For 8 point defects in crystals that contain hafnium, the substitution energy and density of states near the Fermi level were calculated with LDA using the unnamed code and are given below.

```
crystal     crystal structure                                                               defect  substitution energy (eV)  DOS within 0.4 eV of the Fermi level (states/eV per atom)
HfTa2C3                  Immm  Si-doped, −1.5% biaxial strain in the (001) plane, cell of 30 atoms                       4.1                                                        0.3
ZrHf2Ti2N5                R3m                                           Ta-doped, cell of 40 atoms                       1.6                                                        0.3
Hf3TaNb2N6               P3m1                                            V-doped, cell of 48 atoms                       1.5                                                        0.3
ZrHfC                  Pmn2_1                                            Y-doped, cell of 24 atoms                       1.1                                                        0.7
HfB2                   P6/mmm                                           Nb-doped, cell of 24 atoms                       0.9                                                        0.1
HfAl3                  I4/mmm                                           Ta-doped, cell of 40 atoms                       0.7                                                        0.3
ZrHfAs3Se                Cmm2     P-doped, +3% biaxial strain in the (110) plane, cell of 24 atoms                       0.0                                                        0.2
Hf4CN2                 I4/mmm                                            O-doped, cell of 35 atoms                      -1.6                                                        0.4
```

Values of substitution energy extend from -1.6 eV, calculated for O-doped Hf4CN2, up to 4.1 eV, calculated for Si-doped HfTa2C3. No consistent connection is found here between density of states near the Fermi level and substitution energy.

The defects are neutral, and their energies refer to atoms exchanged with the pure elements.